# Crystals of space group P1 that contain phosphorus, with calculated density and band gap

This table gives the density and band gap of 10 crystals of space group P1 that contain phosphorus. The values come from PBEsol calculations run in the unnamed code.

| crystal | density (g/cm³) | band gap (eV) |
|---|---|---|
| In4B2As5P | 5.57 | 0.000 |
| Ga2InB3As2P4 | 4.53 | 0.000 |
| B3PC6N2 | 3.43 | 1.599 |
| Ga4In2As3P3 | 4.97 | 0.580 |
| MnIrB2P2 | 8.09 | 0.000 |
| B3P2C6N | 3.37 | 1.462 |
| Mg2GeSnAsP3 | 3.53 | 1.252 |
| Al2GaSbAsP | 4.09 | 1.058 |
| AlGaInP3 | 3.85 | 1.349 |
| Al4Ga2Sb3AsP2 | 4.20 | 0.860 |

A higher density tends to go with a smaller band gap. The rule does not hold for every pair. B3PC6N2 and B3P2C6N go against this tendency. B3PC6N2 has the higher density of the two (3.43 g/cm³ against 3.37 g/cm³). Yet its band gap is larger (1.599 eV against 1.462 eV). MnIrB2P2 has the highest density, with 8.09 g/cm³. B3P2C6N has the lowest, with 3.37 g/cm³. PBEsol usually gives band gaps below the measured values. These calculations do not tell whether each crystal can be made. A few of them have only been described on paper.